Calculation results for crystals that contain sulfur, elastic constant C11, density and elastic constant C12

The table covers 9 crystals that contain sulfur. Its columns give the elastic constant C11, density and elastic constant C12. Every value comes from a calculation with MACE-MPA-0 in MACE.

| crystal | C11 (GPa) | density (g/cm³) | C12 (GPa) |
|---|---|---|---|
| NbAg3S4 (P-43m) | 47.19 | 3.9 | 10 |
| Sr3SiS (P3m1) | 33.25 | 3.0 | 34 |
| Pb4Te2SeS (P3m1) | 29.95 | 6.2 | 36 |
| Zn3Be2Se4S (R3m) | 107.24 | 4.5 | 47 |
| ScCu2PS2 (I4/mmm) | 111.98 | 4.0 | 49 |
| Zn4Se3S (Pm-3m) | 115.71 | 5.9 | 52 |
| CoBiSO2 (P4mm) | 114.55 | 6.9 | 64 |
| CoNiS2 (P-3m1) | 161.99 | 5.8 | 95 |
| BaHfSO2 (P4/mmm) | 219.38 | 6.9 | 108 |

Where the density is higher, the elastic constant C12 is mostly higher too. Pb4Te2SeS is an exception. Its density is higher than that of ScCu2PS2, 6.2 g/cm³ against 4.0 g/cm³. Yet its elastic constant C12 is lower, 36 GPa against 49 GPa. The density is almost equal for Zn4Se3S (5.9 g/cm³) and CoNiS2 (5.8 g/cm³). The elastic constant C12 is not: 52 GPa for Zn4Se3S, 95 GPa for CoNiS2.